The maximum zone-centre phonon frequency without LO shift, mean nearest-neighbour distance and density of 9 crystals of space group P4/nmm that contain tin have been calculated with PBEsol, using the unnamed code. The results are collected in the following table.

```
crystal,"max. phonon at Γ, no LO shift (cm⁻¹)",mean nearest-neighbour distance (Å),density (g/cm³)
NaSnP,238.53,2.77,3.64
LiSnP,344.55,2.47,4.05
MgSnP,353.22,2.54,4.32
YTiSn,228.70,2.94,6.08
ScHfSn,201.76,2.97,8.38
NiAg2Sn,203.37,2.70,10.11
ThCo2Sn2,271.60,2.62,10.25
Ag2AuPdSn2,185.92,2.74,11.06
Ni2AuPdSn2,227.43,2.65,11.14
```

A tendency is seen for the maximum zone-centre phonon frequency without LO shift to fall as the mean nearest-neighbour distance rises: a larger mean nearest-neighbour distance mostly goes with a lower maximum zone-centre phonon frequency without LO shift. One exception is given by NaSnP, whose mean nearest-neighbour distance (2.77 Å) is larger than that of NiAg2Sn (2.70 Å) while its maximum zone-centre phonon frequency without LO shift (238.53 cm⁻¹) is higher than that of NiAg2Sn (203.37 cm⁻¹).